The formation energy and lattice parameter a of 6 crystals of space group Pm-3m are listed below. They were computed with VASP 6.6.1, using optB88-vdW. The mean atomic mass follows directly from the formula. No calculation is needed for it.

```
crystal  formation energy (eV/atom)  a (Å)  mean atomic mass (u)
Ca3GaO                        -1.58   4.76                  41.2
Sr3GaO                        -1.42   5.12                  69.7
Ba3GaO                        -1.34   5.41                  99.5
Sc3TlC                        -0.71   4.53                  70.3
Y3TlC                         -0.60   4.90                  96.6
Lu3TlC                        -0.56   4.76                 148.3
```

The table shows a link between the two properties. A higher formation energy mostly comes with a higher mean atomic mass. Compare Sc3TlC with Ba3GaO. The formation energy is higher for Sc3TlC (-0.71 eV/atom) than for Ba3GaO (-1.34 eV/atom). Still, the mean atomic mass of Sc3TlC is lower, at 70.3 u against 99.5 u. The formation energy averages -1.45 eV/atom over the 3 crystals that contain oxygen. Over the rest it averages -0.62 eV/atom.